This table collects 18 crystals that contain oxygen together with their band gap, maximum zone-centre phonon frequency without LO shift, minimum optical phonon frequency and formation energy. The values come from calculations with PBEsol, run in VASP 6.6.1.

```
crystal,band gap (eV),"max. phonon at Γ, no LO shift (cm⁻¹)",min. optical phonon at Γ (cm⁻¹),formation energy (eV/atom)
LaLuAl2O6 (I-42m),3.8,764.6,-154.1,-3.38
YTiAl2O6 (I-42m),0.0,806.8,-240.1,-3.07
LaTaO4 (P-4m2),1.9,648.7,-205.4,-3.02
LuScV2O8 (I-4m2),2.7,931.9,83.4,-3.01
TiSi3O8 (C2/m),1.7,883.5,129.6,-2.85
HfPbO3 (R3m),2.9,578.7,69.4,-2.66
HfTiGe2O8 (C2/m),1.4,798.2,94.6,-2.55
Mg5CdO6 (P4/mmm),1.4,656.0,92.7,-2.46
TaInO4 (P-4m2),2.7,677.2,-66.3,-2.33
Li8ZrO6 (R-3),5.0,667.5,194.2,-2.28
LiV2BiO7 (C2),2.4,902.4,92.4,-2.19
TiZn2GeO6 (R3),2.6,743.3,102.8,-2.05
ScInCd2O5 (P6_3/mmc),0.9,613.1,21.3,-1.83
Ba2SrPbO (P4/mmm),0.0,202.9,-52.4,-1.44
Ca2AgIO6 (Fm-3m),0.0,631.9,-233.8,-1.41
CsRbO2 (Imm2),1.8,838.0,80.7,-1.10
CsCuO (Cmcm),1.1,622.7,36.4,-1.00
PtAs2O6 (P-31m),0.0,569.1,163.0,-0.90
```

The highest minimum optical phonon frequency belongs to Li8ZrO6 (194.2 cm⁻¹), and the lowest to YTiAl2O6 (-240.1 cm⁻¹). The formation energy does not follow the minimum optical phonon frequency in any clear way for these crystals. Phonon tables like this one list imaginary frequencies as negative values. Whenever one appears, the structure is not stable in this form.